**Results: maximum zone-centre phonon frequency without LO shift and Poisson's ratio for crystals that contain niobium**

This table holds the maximum zone-centre phonon frequency without LO shift and Poisson's ratio of 19 crystals that contain niobium, calculated with SevenNet-0 in SevenNet 0.13.0.

```
crystal      structure  max. phonon at Γ, no LO shift (cm⁻¹)  Poisson's ratio
NbSi7C8           P3m1                                841.87            0.280
TaNbO4          Pmn2_1                                593.84            0.344
BaSrTiNbO6       F-43m                                643.90            0.283
K2NbSbO6         Fm-3m                                774.87            0.226
TiTaNbO6          C2/m                                726.68            0.341
Hf3NbAl12        Im-3m                                292.46            0.407
NbMnFe4         P6_3mc                                342.57            0.330
Hf3NbO8           Cmmm                                616.75            0.314
K2NbVO6         P4/mmm                                789.18            0.258
TaNb4N5           R-3m                                600.85            0.413
Zr3Nb2N5          R-3m                                536.07            0.366
Sr2NbAlO6       P4/mmm                                725.83            0.253
NaNb2AgO6           R3                                858.37            0.370
ZrHfNbN3          P3m1                                523.02            0.367
TaNb2Al7Cu2         Cm                                372.59            0.378
TaNbMn4          F-43m                                280.05            0.440
NbW3              P2/m                                189.90            0.431
Hf3NbO8           Pmm2                                617.09            0.373
NbRe2Mo           C2/m                                203.25            0.433
```

As a rule in this table, a higher maximum zone-centre phonon frequency without LO shift goes together with a lower Poisson's ratio. An exception is NaNb2AgO6: its maximum zone-centre phonon frequency without LO shift is higher than that of BaSrTiNbO6 (858.37 cm⁻¹ against 643.90 cm⁻¹), yet its Poisson's ratio is higher (0.370 against 0.283). I see the same break in the pattern for Hf3NbO8 (Pmm2) compared with NbMnFe4. Hf3NbO8 (Pmm2) has a higher maximum zone-centre phonon frequency without LO shift, 617.09 cm⁻¹ to 342.57 cm⁻¹, while its Poisson's ratio (0.373) is higher than that of NbMnFe4 (0.330). I split the table: the 9 crystals that contain oxygen average 705.17 cm⁻¹ in maximum zone-centre phonon frequency without LO shift, the remaining ones 418.26 cm⁻¹.

I keep in mind that calculations like these say nothing about whether each crystal can be made, and some exist only on paper.